**Gallium-doped crystals compared by change in volume per atom, substitution energy and distance to the site's neighbours**

The table below lists 16 gallium-doped crystals with their change in volume per atom, substitution energy and distance to the site's neighbours, all of them calculated with MACE-MPA-0 in MACE 0.3.16.

```
crystal      crystal structure                                                             defect  change in volume (%)  substitution energy (eV)  mean distance to neighbours (Å)
La3GdPt4Bi4              P-43m                                         Ga-doped, cell of 24 atoms                   1.3                      1.95                            3.058
ThCoSn                   P-62m                                         Ga-doped, cell of 27 atoms                  -1.1                      0.00                            3.031
Al10CoMo                   R-3                                         Ga-doped, cell of 48 atoms                   1.8                      1.41                            2.819
Al3Ru2                  I4/mmm                                         Ga-doped, cell of 25 atoms                   0.1                      0.72                            2.814
Rh2Sn                     Pnma                                         Ga-doped, cell of 24 atoms                  -1.4                     -0.12                            2.697
CuSn                 NiAs type                                         Ga-doped, cell of 32 atoms                  -1.0                      0.09                            2.663
GeSn                  wurtzite                                         Ga-doped, cell of 36 atoms                  -0.7                      0.00                            2.515
Si2Ge                       Cm                                         Ga-doped, cell of 24 atoms                   0.9                      0.23                            2.412
CoSi2                   I4/mmm  Ga-doped, +1% biaxial strain in the (001) plane, cell of 24 atoms                   0.7                      0.51                            2.396
CaHgGeSe3                  P-6                                         Ga-doped, cell of 36 atoms                  -0.4                     -0.94                            2.332
ZrSiC2                    P3m1                                         Ga-doped, cell of 32 atoms                   1.3                      0.91                            2.148
Si3GeC2                  I-4m2                                         Ga-doped, cell of 30 atoms                   0.9                      0.83                            2.056
Si2GeSnC2                 Imm2                                         Ga-doped, cell of 30 atoms                  -0.3                      0.80                            2.005
BeF2                    P3_121                                         Ga-doped, cell of 27 atoms                   6.9                      4.14                            1.985
Si3GeO8                   Immm                                         Ga-doped, cell of 36 atoms                   1.6                      3.34                            1.941
SiO2                    P3_221                                         Ga-doped, cell of 27 atoms                   5.4                      4.85                            1.827
```

Of all the crystals here, the substitution energy is highest for Ga-doped SiO2 (4.85 eV) and lowest for Ga-doped CaHgGeSe3 (-0.94 eV). Looking across the table, a larger change in volume per atom tends to come with a higher substitution energy. Compare Ga-doped Si2Ge with Ga-doped Si2GeSnC2. The change in volume per atom is larger for Ga-doped Si2Ge (0.9 % against -0.3 %), but the substitution energy of Ga-doped Si2Ge is lower (0.23 eV against 0.80 eV). Of the crystals here, 5 contain tin. Their mean substitution energy is 0.15 eV, against 1.63 eV for the others.